**Crystals that contain germanium and their calculated effective hole mass and volume per atom**

For each of 10 crystals that contain germanium, the workflow calculated the effective hole mass and volume per atom with r2SCAN, using the unnamed code. The results are collected in the following table.

| crystal | structure | hole mass (mₑ) | volume per atom (Å³) |
|---|---|---|---|
| Si6GeSn5 | P31m | 0.13 | 26.1 |
| Si3Ge4SnC8 | Fmm2 | 0.42 | 11.7 |
| La3Ge2N3O4 | I-4m2 | 1.08 | 12.7 |
| ZrSi4GeN8 | Pm | 1.31 | 11.8 |
| ZnGeAsP | P-4 | 0.16 | 21.2 |
| Ti2ZnGeO6 | R3 | 4.39 | 11.1 |
| Sc4Au4Ge3Sn | P-43m | 0.24 | 20.8 |
| ZnGeP2 | P-4m2 | 0.19 | 19.9 |
| HfTiSiGeO8 | Pm | 1.74 | 10.0 |
| SiGe | P3m1 | 0.14 | 21.4 |

Of the crystals in the table, Ti2ZnGeO6 has the largest effective hole mass, at 4.39 mₑ, and Si6GeSn5 the smallest effective hole mass, at 0.13 mₑ. For most pairs of crystals in the table, the one whose volume per atom is larger has the smaller effective hole mass.

Not every pair fits the tendency. The volume per atom of La3Ge2N3O4 (12.7 Å³) is larger than that of Si3Ge4SnC8 (11.7 Å³), but the effective hole mass of La3Ge2N3O4, 1.08 mₑ, is larger than the 0.42 mₑ found for Si3Ge4SnC8. A mean effective hole mass of 2.40 mₑ is found for the 3 crystals that contain oxygen, and one of 0.37 mₑ for the remaining crystals.

These calculations leave open whether all the crystals can be made, since some of them have so far existed only on paper.